Density of states near the Fermi level and substitution energy of copper-doped crystals

The table lists the density of states near the Fermi level and substitution energy of 10 copper-doped crystals. All values were calculated with PBEsol in GPAW.

```
crystal      crystal structure                      defect  DOS within 0.4 eV of the Fermi level (states/eV per atom)  substitution energy (eV)
MgGaAu                   P-62m  Cu-doped, cell of 27 atoms                                                      0.292                      0.66
Li3Mg2                    P3m1  Cu-doped, cell of 40 atoms                                                      0.440                      0.53
Ru2SiGe                 P4/mmm  Cu-doped, cell of 32 atoms                                                      0.276                      0.59
CaNi2Si               P6_3/mmc  Cu-doped, cell of 32 atoms                                                      0.531                      0.36
PtIrMo6                   Pm-3  Cu-doped, cell of 32 atoms                                                      1.016                      0.83
Li3Ga2                    R-3m  Cu-doped, cell of 35 atoms                                                      0.207                      0.54
Fe2As                   P4/nmm  Cu-doped, cell of 24 atoms                                                      0.996                      0.74
Rh                         fcc  Cu-doped, cell of 27 atoms                                                      1.392                      0.52
V6GaSi                    Pm-3  Cu-doped, cell of 32 atoms                                                      1.309                      1.10
Mg2Mn3AlSe8               R-3m  Cu-doped, cell of 28 atoms                                                      0.411                      1.47
```

The density of states near the Fermi level and the substitution energy are not related in any clear way here. The substitution energy ranges from 0.36 eV for Cu-doped CaNi2Si to 1.47 eV for Cu-doped Mg2Mn3AlSe8.

The defect energies are for neutral defects, with atoms exchanged with the pure elements.